The following table holds calculated change in volume per atom and substitution energy for 8 point defects in crystals that contain oxygen. VASP was used with PBE+D3(BJ) for all of them.

| crystal | crystal structure | defect | change in volume (%) | substitution energy (eV) |
|---|---|---|---|---|
| Sb2O5 | Cmcm | N-doped, cell of 42 atoms | 0.4 | 4.18 |
| SnO | P4/nmm | Sb-doped, cell of 32 atoms | −2.0 | 1.00 |
| LuScBr2O2 | P4mm | Se-doped, cell of 24 atoms | −0.9 | 2.60 |
| SbPO4 | P2_1/m | Si-doped, cell of 24 atoms | −1.4 | 0.70 |
| CdH2O2 | P-3m1 | P-doped, −1.6% biaxial strain in the (0001) plane, cell of 30 atoms | 6.4 | 4.86 |
| CuSnO2 | P4mm | Li-doped, cell of 32 atoms | −2.1 | −2.51 |
| Bi2BrClO2 | Imma | Cd-doped, cell of 24 atoms | −0.5 | 2.18 |
| MgAl2SiO6 | P-3m1 | Au-doped, cell of 40 atoms | 1.9 | 8.74 |

The substitution energy and the change in volume per atom tend to rise together. There may be exceptions. An exception is Sb-doped SnO. Its substitution energy of 1.00 eV is higher than the 0.70 eV of Si-doped SbPO4. Its change in volume per atom of −2.0 % is smaller than the −1.4 % of Si-doped SbPO4. The substitution energy ranges from −2.51 eV for Li-doped CuSnO2 to 8.74 eV for Au-doped MgAl2SiO6.